Below are density, volume per atom and formation energy of 7 crystals that contain indium. None of the values is measured. They were computed in CP2K with LDA. LDA tends to give slightly smaller volumes than measured. The densities are correspondingly slightly too high.

| crystal | density (g/cm³) | volume per atom (Å³) | formation energy (eV/atom) |
|---|---|---|---|
| AlIn3O6 (R3) | 6.84 | 11.34 | -2.1596 |
| In2Ge2O7 (C2/m) | 5.82 | 12.62 | -1.8974 |
| InB3N4 (Imm2) | 3.83 | 11.00 | -0.3444 |
| AlGaIn2As2P2 (Cmm2) | 4.76 | 23.48 | -0.3190 |
| GaIn3N4 (Pm) | 6.88 | 14.19 | -0.3187 |
| GaIn4Sb2As3 (Cm) | 5.76 | 28.76 | -0.1680 |
| AlIn4Sb4As (P4mm) | 6.62 | 26.29 | 0.0814 |

For density, GaIn3N4 leads with 6.88 g/cm³. InB3N4 comes last with 3.83 g/cm³. No clear trend links the volume per atom to the density here. The density is the ratio of mean atomic mass to volume per atom. Taking mass in u and volume in Å³, the result times 1.6605 is in g/cm³.